Using VASP with r2SCAN, the band gap and effective hole mass were calculated for 6 crystals of four elements. The table shows the results. Structures were not relaxed with the method used here but earlier, with PBE.

```
crystal             band gap (eV)  hole mass (mₑ)
ScBi3Se2O4 (Amm2)           1.538            0.68
Al3Ga4InN8 (Cm)             2.159            0.71
Ba4NaSb3O (I4/mcm)          0.895            0.73
Li6S2ICl (P4/mmm)           4.241            0.95
Si2GeSnO8 (Pmmm)            2.495            1.53
Li2TaNbO6 (C2)              4.200            1.60
```

On the whole, the band gap is larger where the effective hole mass is larger. Ba4NaSb3O goes against this tendency. Its effective hole mass is larger than that of ScBi3Se2O4 (0.73 mₑ against 0.68 mₑ), yet its band gap, 0.895 eV, is smaller than the 1.538 eV of ScBi3Se2O4. Li2TaNbO6 has the largest effective hole mass in the table, 1.60 mₑ, and ScBi3Se2O4 the smallest, 0.68 mₑ.